### Table of mean nearest-neighbour distance and band gap for sheets that contain bromine

The values below are calculated, not measured. They give the mean nearest-neighbour distance and band gap of 9 sheets that contain bromine, from PBE runs in VASP.

| crystal | mean nearest-neighbour distance (Å) | band gap (eV) |
|---|---|---|
| Sc2C2IBr | 2.113 | 0.000 |
| LaGdBr6 | 2.863 | 2.424 |
| InBr3 | 2.728 | 2.863 |
| GdYBr6 | 2.819 | 2.342 |
| Y4C4I3Br | 2.240 | 0.000 |
| WBrN | 2.257 | 0.000 |
| MoPBr | 2.518 | 0.229 |
| La2C2IBr | 2.334 | 0.000 |
| Y2C2IBr | 2.221 | 0.000 |

In most cases, a crystal with a larger band gap also has a larger mean nearest-neighbour distance. This is a tendency, not a law. Compare InBr3 and LaGdBr6: band gap 2.863 eV and 2.424 eV, mean nearest-neighbour distance 2.728 Å and 2.863 Å. Here the crystal with the larger band gap has the smaller mean nearest-neighbour distance, against the trend. The mean nearest-neighbour distance is largest for LaGdBr6 (2.863 Å) and smallest for Sc2C2IBr (2.113 Å).